For 9 single layers, the work function and density of states near the Fermi level were calculated with PBEsol using Quantum ESPRESSO 7.5, and the results are given below. Relaxed structures from PBE served as input for the calculations reported here.

```
crystal     work function (eV)  DOS within 0.2 eV of the Fermi level (states/eV per atom)
ZrHfTe2Se2                 5.0                                                       0.17
WMoTe4                     4.5                                                       0.17
WTeSe                      4.6                                                       0.26
YCI                        4.5                                                       0.30
TaMoTe4                    4.8                                                       0.34
NbMoTe4                    4.9                                                       0.36
TaWS4                      5.9                                                       0.41
ZrTiPTe2                   5.0                                                       0.46
GeSn2Te6                   5.1                                                       0.70
```

The work function and the density of states near the Fermi level largely increase together: the higher the density of states near the Fermi level, the larger the work function in most cases. An exception to this tendency is YCI: its density of states near the Fermi level is higher than that of ZrHfTe2Se2 (0.30 states/eV per atom against 0.17 states/eV per atom), yet its work function is smaller (4.5 eV against 5.0 eV).